# Crystals that contain cobalt: degree of spin polarisation near the Fermi level and net spin moment per atom

The table lists 17 crystals that contain cobalt with their degree of spin polarisation near the Fermi level and net spin moment per atom, calculated with r2SCAN+rVV10 in VASP. The crystal structures had been relaxed beforehand with PBEsol. Unlike the other columns, the mean atomic mass is fixed by the formula.

```
crystal       structure  mean atomic mass (u)  degree of spin polarisation (%)  net moment per atom (μB)
Fe2CoPt5         P4/mmm                   143                            14.74                      1.33
CoNiPt2              Cm                   127                            67.24                      0.88
CoIrMo2            P3m1                   111                            16.19                      0.32
Co3PtRh             R3m                    95                            55.87                      1.33
CoCu5AgPt          Pmm2                    85                            23.01                      0.22
FeCo2Ni4Pt        P-4m2                    75                            60.18                      1.24
Co2Mo       cubic Laves                    71                            11.03                      1.23
Ba2CoWO6          Fm-3m                    61                           100.00                      0.30
Fe2CoNi5         P4/mmm                    58                            32.18                      1.39
Fe5Co3            Im-3m                    57                            11.87                      2.36
MnFe2Co2           Immm                    57                            49.21                      2.39
Fe4Co              Fmmm                    56                            43.86                      2.43
Mn5Co3            Im-3m                    56                            52.36                      2.52
Al4CoNiPd2         I4mm                    55                            11.68                      0.19
AlCo2Cu          P4/mmm                    52                            51.75                      0.54
Al5Co3            Im-3m                    39                            10.29                      0.23
MnBe2Co         Heusler                    33                            38.48                      0.84
```

The degree of spin polarisation near the Fermi level of Ba2CoWO6, 100.00 %, is the highest degree of spin polarisation near the Fermi level in the table. At the other end stands Al5Co3 with 10.29 %. The degree of spin polarisation near the Fermi level is of no clear help in judging the net spin moment per atom for these crystals. A clear difference in the net spin moment per atom (2.52 μB against 0.54 μB) is found between Mn5Co3 and AlCo2Cu, despite almost equal degrees of spin polarisation near the Fermi level (52.36 % against 51.75 %).